### Longitudinal speed of sound, mean nearest-neighbour distance, Poisson's ratio and bulk modulus of crystals that contain germanium

The following table gathers 21 crystals that contain germanium. For each of them, the longitudinal speed of sound, mean nearest-neighbour distance, Poisson's ratio and bulk modulus were obtained by calculation with PBE in GPAW 26.7.0.

```
crystal           structure  longitudinal speed of sound (km/s)  mean nearest-neighbour distance (Å)  Poisson's ratio  bulk modulus (GPa)
Si11Ge                   Cm                                8.12                                 2.37             0.21               86.40
Si7Ge                 P-4m2                                7.88                                 2.38             0.21               85.41
MgZnGeO4               Imma                                7.33                                 1.90             0.29              165.23
SrGeO3     cubic perovskite                                7.29                                 2.09             0.20              161.04
WMoSi2Ge2              P4mm                                6.59                                 2.65             0.17              188.77
Mg4SiGe              P4/mmm                                6.56                                 2.76             0.18               52.38
SiGe                  P-6m2                                6.23                                 2.40             0.21               74.73
Fe3Ge            Cu3Au type                                5.78                                 2.58             0.33              179.80
SiGe3                 P-4m2                                5.52                                 2.45             0.20               67.85
Si2GeSn               P-4m2                                5.47                                 2.50             0.22               64.39
Si2Ge3Sn              I-4m2                                5.26                                 2.49             0.21               63.36
Si2Ge3Sn               P3m1                                5.15                                 2.48             0.22               61.62
Ge4TeS3               Pm-3m                                4.94                                 2.80             0.19               58.20
SiGe2Sn               P-4m2                                4.83                                 2.52             0.22               57.93
RuWGe2              Heusler                                4.60                                 2.68             0.41              202.77
Ge3Sn                 P-4m2                                4.32                                 2.57             0.23               51.91
Ge3PbSe4              Pm-3m                                4.10                                 2.91             0.23               55.39
CaGa2GeTe            P6_3mc                                3.95                                 2.71             0.24               39.47
GeSn                   P3m1                                3.84                                 2.64             0.27               44.75
GePbSe2              P4/mmm                                3.73                                 2.98             0.24               52.32
Ge4Te3S                 R3m                                3.42                                 2.67             0.25               35.69
```

The bulk modulus spans a range from 35.69 GPa for Ge4Te3S up to 202.77 GPa for RuWGe2. A higher longitudinal speed of sound mostly goes together with a higher bulk modulus in this table, although some crystals depart from this. Mg4SiGe is an exception: its longitudinal speed of sound is higher than that of RuWGe2 (6.56 km/s against 4.60 km/s), yet its bulk modulus is lower, 52.38 GPa against 202.77 GPa. Among the 3 crystals that contain tellurium, the mean bulk modulus is 44.45 GPa. The remaining crystals have a mean of 95.34 GPa.